# Computed band gaps for crystals that contain germanium

The band gaps shown here for 11 crystals that contain germanium come from WC calculations run in FLEUR. For the structures, we relied on a prior relaxation with PBEsol. No calculation is needed for the mean atomic mass, since the formula fixes it.

| crystal | structure | mean atomic mass (u) | band gap (eV) |
|---|---|---|---|
| Ta3GeN | Cmcm | 125.90 | 0.00 |
| La2Ru6SiGe3 | P-6m2 | 94.18 | 0.00 |
| PdMoGe | P4/nmm | 91.67 | 0.00 |
| HfSiGe2 | R3m | 87.96 | 0.00 |
| CdGeP2 | I-42d | 61.75 | 0.76 |
| SiGe2 | I4_1/amd | 57.78 | 0.42 |
| Si3Ge5 | P3m1 | 55.93 | 0.17 |
| Si2GeC | Pmm2 | 35.20 | 0.00 |
| Si3Ge2SnN8 | C2/m | 32.88 | 1.23 |
| Si3GeC4 | P3m1 | 25.62 | 1.90 |
| Si3GeO8 | P2/m | 23.74 | 3.68 |

Crystals with a larger band gap tend to have a lower mean atomic mass. Compare CdGeP2 with Si2GeC. Although the band gap of CdGeP2 is larger (0.76 eV against 0.00 eV), its mean atomic mass is higher, at 61.75 u against 35.20 u.